This table holds calculated minimum direct gap and mean nearest-neighbour distance for 9 crystals of space group Cm. The method was r2SCAN, run in VASP. The mean atomic mass comes from the formula alone. No calculation is needed for it.

```json
[
  {"crystal": "BaSrHN", "minimum direct gap (eV)": 2.174, "mean nearest-neighbour distance (Å)": 2.6408, "mean atomic mass (u)": 59.99},
  {"crystal": "Ge2As2Te4S", "minimum direct gap (eV)": 0.355, "mean nearest-neighbour distance (Å)": 2.5857, "mean atomic mass (u)": 93.06},
  {"crystal": "Zn2Pb3Se2S3", "minimum direct gap (eV)": 1.583, "mean nearest-neighbour distance (Å)": 2.4914, "mean atomic mass (u)": 100.65},
  {"crystal": "Al6As5P", "minimum direct gap (eV)": 2.160, "mean nearest-neighbour distance (Å)": 2.4287, "mean atomic mass (u)": 47.29},
  {"crystal": "Al5InP6", "minimum direct gap (eV)": 1.876, "mean nearest-neighbour distance (Å)": 2.3752, "mean atomic mass (u)": 36.30},
  {"crystal": "Ga5AsP4", "minimum direct gap (eV)": 2.009, "mean nearest-neighbour distance (Å)": 2.3671, "mean atomic mass (u)": 54.74},
  {"crystal": "LaYO3", "minimum direct gap (eV)": 4.128, "mean nearest-neighbour distance (Å)": 2.3017, "mean atomic mass (u)": 55.16},
  {"crystal": "Zn2Al3GaO8", "minimum direct gap (eV)": 2.934, "mean nearest-neighbour distance (Å)": 1.8974, "mean atomic mass (u)": 29.24},
  {"crystal": "B6AsN5", "minimum direct gap (eV)": 1.455, "mean nearest-neighbour distance (Å)": 1.6079, "mean atomic mass (u)": 17.48}
]
```

In mean nearest-neighbour distance, BaSrHN leads the table with 2.6408 Å. B6AsN5 comes last with 1.6079 Å. The mean atomic mass tends to follow the mean nearest-neighbour distance. It is mostly higher where the mean nearest-neighbour distance is larger. BaSrHN and Zn2Pb3Se2S3 break the tendency. With 2.6408 Å, the mean nearest-neighbour distance of BaSrHN is larger than the 2.4914 Å of Zn2Pb3Se2S3. Its mean atomic mass, 59.99 u, is lower than the 100.65 u of Zn2Pb3Se2S3.